## Computed minimum optical phonon frequency and maximum zone-centre phonon frequency without LO shift for a set of crystals that contain hafnium

Listed below are the minimum optical phonon frequency and maximum zone-centre phonon frequency without LO shift of 18 crystals that contain hafnium, each computed at the SevenNet-0 level with SevenNet.

| crystal | structure | min. optical phonon at Γ (cm⁻¹) | max. phonon at Γ, no LO shift (cm⁻¹) |
|---|---|---|---|
| HfTaC2 | P-3m1 | 57.50 | 571 |
| HfTiGe2O6 | I4mm | −177.62 | 894 |
| MgHfTiO5 | Amm2 | 72.92 | 723 |
| HfTi2C3 | P-3m1 | 131.86 | 638 |
| HfNbC2 | R-3m | 117.96 | 640 |
| HfTiCrN3 | Imm2 | 117.99 | 506 |
| ZrHfSiGeO8 | Imm2 | 46.61 | 795 |
| Zr2HfSiO8 | Pmm2 | −255.27 | 709 |
| Sr2HfSnO6 | P4/m | 54.70 | 728 |
| Sr2HfTiO6 | P4/m | −249.25 | 765 |
| Hf6TaNbC8 | C2/m | 81.60 | 661 |
| ZrHfCo4Si4 | C2/m | 77.12 | 461 |
| Hf2Nb2C3 | I4/mmm | 105.25 | 664 |
| Hf2TiNbO8 | Pmmm | −114.95 | 720 |
| Ba3HfAl2O8 | Cm | −61.80 | 732 |
| ZrHfGe2O8 | Pm | 73.16 | 851 |
| Hf2VWC4 | C2/m | 65.63 | 675 |
| Hf2GeO6 | C222 | −64.25 | 964 |

- Of the crystals in the table, Hf2GeO6 had the highest maximum zone-centre phonon frequency without LO shift (964 cm⁻¹) and ZrHfCo4Si4 the lowest maximum zone-centre phonon frequency without LO shift (461 cm⁻¹).
- On the whole, the maximum zone-centre phonon frequency without LO shift and the minimum optical phonon frequency moved in opposite directions: crystals whose maximum zone-centre phonon frequency without LO shift was higher mostly had a lower minimum optical phonon frequency.
- Compared with Zr2HfSiO8, ZrHfGe2O8 had a higher maximum zone-centre phonon frequency without LO shift (851 cm⁻¹ against 709 cm⁻¹) but a higher minimum optical phonon frequency (73.16 cm⁻¹ against −255.27 cm⁻¹), contrary to the trend.
- With 723 cm⁻¹ and 720 cm⁻¹, MgHfTiO5 and Hf2TiNbO8 hardly differed in maximum zone-centre phonon frequency without LO shift. Their minimum optical phonon frequency, however, was 72.92 cm⁻¹ and −114.95 cm⁻¹.
- For the 4 crystals that contain germanium, the maximum zone-centre phonon frequency without LO shift averaged 876 cm⁻¹. The other crystals averaged 657 cm⁻¹.

Any negative phonon frequency in the table corresponds to an imaginary mode. For the structures concerned, this meant that they were not stable in the form studied.